## Calculated formation energy and band gap of crystals of space group Pbcn

We calculated the formation energy and band gap of 10 crystals of space group Pbcn with PBEsol. The runs were done in Quantum ESPRESSO 7.5. The table shows the results. Note on the mean atomic mass: it is taken from the formula. It was not calculated.

```
crystal  mean atomic mass (u)  formation energy (eV/atom)  band gap (eV)
W2C                       127                      -0.098           0.00
PbSe2                     122                      -0.245           0.00
PbO2                       80                      -0.914           0.00
Mo2C                       68                      -0.207           0.00
TaAlO4                     45                      -3.007           3.36
Ga2O3                      37                      -1.883           2.44
CaCl2                      37                      -2.468           5.53
LiInF4                     33                      -2.692           4.14
CrO2                       28                      -1.965           0.00
Al2O3                      20                      -3.021           5.50
```

Crystals with a higher formation energy mostly have a smaller band gap. One exception is CaCl2. It has a higher formation energy than TaAlO4 (-2.468 eV/atom against -3.007 eV/atom), but a larger band gap (5.53 eV against 3.36 eV).